**Table: density and mean nearest-neighbour distance, crystals of space group Pm-3m**

Table of density and mean nearest-neighbour distance, calculated with MACE-MPA-0 in MACE, covering 12 crystals of space group Pm-3m. Unlike the other columns, the mean atomic mass follows from the formula alone.

```
crystal,density (g/cm³),mean atomic mass (u),mean nearest-neighbour distance (Å)
LaAl6,2.3,42.97,2.670
Mg3MnO4,3.9,23.98,2.174
Sc4CN3,4.0,29.23,2.289
Sc3GaN4,4.8,32.58,2.234
Ga4P3N,5.3,48.23,2.468
Ba3SbN,5.4,109.55,2.997
Li8Cd4PdSn3,5.6,60.48,2.802
Ge4Te3S,5.7,88.17,2.945
Mn4N,7.4,46.75,2.023
YBi3Se4,7.6,128.97,3.042
Fe9Co7,8.1,57.20,2.475
InFe3C,8.3,58.87,2.103
```

Range of mean nearest-neighbour distance: from 2.023 Å for Mn4N up to 3.042 Å for YBi3Se4. There is a general tendency here for a larger mean nearest-neighbour distance to go with a higher mean atomic mass. LaAl6 goes against this: its mean nearest-neighbour distance is larger than that of InFe3C (2.670 Å against 2.103 Å), yet its mean atomic mass of 42.97 u is lower than the 58.87 u of InFe3C.